### Crystals of space group Cmcm and their calculated band gap, volume per atom and formation energy

For 8 crystals of space group Cmcm, the band gap, volume per atom and formation energy given here were obtained from rev-vdW-DF2 calculations carried out with CP2K 2026.2. The mean atomic mass needs no calculation of the crystal and is obtained from the formula alone.

| crystal | band gap (eV) | volume per atom (Å³) | mean atomic mass (u) | formation energy (eV/atom) |
|---|---|---|---|---|
| Ba4BiAs | 0.000 | 42.78 | 139 | -0.8370 |
| BaSe3 | 0.000 | 33.97 | 94 | -1.0122 |
| CsAg2Cl3 | 2.227 | 30.07 | 76 | -1.1033 |
| CsLi2Cl3 | 5.379 | 26.36 | 42 | -2.0585 |
| CsCu2Cl3 | 1.662 | 25.83 | 61 | -1.0899 |
| WMo3S8 | 0.841 | 17.87 | 61 | -1.0906 |
| YRe2GeC | 0.000 | 16.11 | 109 | -0.2496 |
| YRe2SiC | 0.000 | 15.50 | 100 | -0.4600 |

The formation energy and the band gap tend to move in opposite directions: where the formation energy is higher, the band gap is mostly smaller. The tendency does not hold for every pair. CsCu2Cl3 has the higher formation energy (-1.0899 eV/atom against -1.0906 eV/atom for WMo3S8), yet its band gap of 1.662 eV is larger than that of WMo3S8, at 0.841 eV. Among the 3 crystals that contain chlorine, the band gap averages 3.089 eV, whereas the others give a mean of 0.168 eV.